Computed Fermi velocity and basal-plane Drude plasma energy for crystals that contain arsenic

Below are 17 crystals that contain arsenic. The columns give their Fermi velocity and basal-plane Drude plasma energy. These values come from PBEsol calculations in VASP 6.6.1.

```
crystal            mean Fermi velocity (×10⁵ m/s)  basal-plane Drude plasma energy (eV)
AsTe2 (CdI2 type)                            9.94                                   9.0
TaAs2 (I4/mmm)                               9.02                                   8.3
Ga2AsP (R-3m)                                8.38                                   7.8
Al2AsP (R-3m)                                7.21                                   5.6
In2AsP (R-3m)                                7.14                                   6.7
AlWAsC (P3m1)                                6.57                                   5.0
Sc2AsS (R-3m)                                6.21                                   4.9
Sc2AsSe (R-3m)                               5.81                                   4.9
Mo2AsP (P-6m2)                               5.77                                   4.9
HfTiAsC (P4/mmm)                             5.44                                   4.6
Sc2AsO (R-3m)                                4.28                                   4.0
ZrAs (R3m)                                   3.24                                   1.9
Ta2AsP (P-6m2)                               3.23                                   1.7
Nb2AsP (P-6m2)                               3.14                                   1.7
ZrHfAsC (P3m1)                               3.03                                   4.0
TiNbAsC (R3m)                                2.98                                   3.2
ZrAs (wurtzite)                              1.62                                   3.0
```

Crystals with a higher Fermi velocity mostly have a higher basal-plane Drude plasma energy as well. This is a tendency, not a strict rule. An exception: ZrAs (R3m) has a Fermi velocity of 3.24 ×10⁵ m/s, above the 3.03 ×10⁵ m/s of ZrHfAsC. Its basal-plane Drude plasma energy, 1.9 eV, is lower than the 4.0 eV of ZrHfAsC. Ta2AsP and TiNbAsC likewise go against the tendency. The Fermi velocity of Ta2AsP (3.23 ×10⁵ m/s) is higher than that of TiNbAsC (2.98 ×10⁵ m/s). Even so, the basal-plane Drude plasma energy of Ta2AsP (1.7 eV) is lower than that of TiNbAsC (3.2 eV). Split the table by whether the crystals contain zirconium. The 3 that do have a mean basal-plane Drude plasma energy of 3.0 eV. The rest have 5.2 eV.